### Table of defect formation energy and density of states near the Fermi level: point defects in crystals that contain tellurium

For 17 point defects in crystals that contain tellurium, the defect formation energy and density of states near the Fermi level were calculated with PBE+D3(BJ) using GPAW, and the table gives the results.

<table>
<tr><th>crystal</th><th>crystal structure</th><th>defect</th><th>defect formation energy (eV)</th><th>DOS within 0.4 eV of the Fermi level (states/eV per atom)</th></tr>
<tr><td>Nb2TeS3</td><td>P3m1</td><td>Te-on-S antisite (site 3 of 3), cell of 24 atoms</td><td>1.2</td><td>0.71</td></tr>
<tr><td>TiTeSe</td><td>P-3m1</td><td>Se-on-Te antisite, +1% biaxial strain in the (0001) plane, cell of 24 atoms</td><td>-0.5</td><td>0.61</td></tr>
<tr><td>TiTaTe4</td><td>P-3m1</td><td>Te vacancy (next to 3 Ta), cell of 23 atoms</td><td>2.9</td><td>0.59</td></tr>
<tr><td>IrTe2</td><td>CdI2 type</td><td>Ir vacancy, cell of 26 atoms</td><td>1.8</td><td>0.59</td></tr>
<tr><td>TaMoTeS3</td><td>P3m1</td><td>S vacancy (site 3 of 3), cell of 23 atoms</td><td>3.6</td><td>0.59</td></tr>
<tr><td>NiTe2</td><td>CdI2 type</td><td>Ni vacancy, cell of 26 atoms</td><td>0.5</td><td>0.55</td></tr>
<tr><td>HfTeS</td><td>P-6m2</td><td>Te-on-S antisite, cell of 24 atoms</td><td>1.2</td><td>0.55</td></tr>
<tr><td>Hf3Ti2Te4Se6</td><td>P3m1</td><td>Hf vacancy (site 2 of 3), cell of 44 atoms</td><td>6.7</td><td>0.45</td></tr>
<tr><td>Zr2Te3Se</td><td>P3m1</td><td>Se vacancy, cell of 23 atoms</td><td>3.8</td><td>0.45</td></tr>
<tr><td>CuTe</td><td>Pmmn</td><td>O interstitial, cell of 33 atoms</td><td>0.0</td><td>0.37</td></tr>
<tr><td>HfTe2</td><td>CdI2 type</td><td>Te interstitial, cell of 28 atoms</td><td>4.3</td><td>0.36</td></tr>
<tr><td>Hf2Te3Se</td><td>P3m1</td><td>Hf vacancy (next to 3 Se and 3 Te), cell of 23 atoms</td><td>3.8</td><td>0.36</td></tr>
<tr><td>Pt2Te3</td><td>R-3m</td><td>Pt interstitial, cell of 31 atoms</td><td>0.8</td><td>0.35</td></tr>
<tr><td>Sn2TeS3</td><td>P3m1</td><td>S-on-Sn antisite (next to 6 S), cell of 24 atoms</td><td>2.9</td><td>0.28</td></tr>
<tr><td>ZnSiGe2Te2</td><td>R3m</td><td>Te-on-Zn antisite, cell of 24 atoms</td><td>1.1</td><td>0.23</td></tr>
<tr><td>WTeS</td><td>P3m1</td><td>W vacancy (site 1 of 4), cell of 35 atoms</td><td>2.4</td><td>0.23</td></tr>
<tr><td>Hf2TeSe2S</td><td>P3m1</td><td>Te-on-S antisite, +1.2% biaxial strain in the (0001) plane, cell of 24 atoms</td><td>1.4</td><td>0.17</td></tr>
</table>

Across the table, the defect formation energy says little about the density of states near the Fermi level. The 5 crystals that contain hafnium have a mean defect formation energy of 3.5 eV, the others one of 1.7 eV.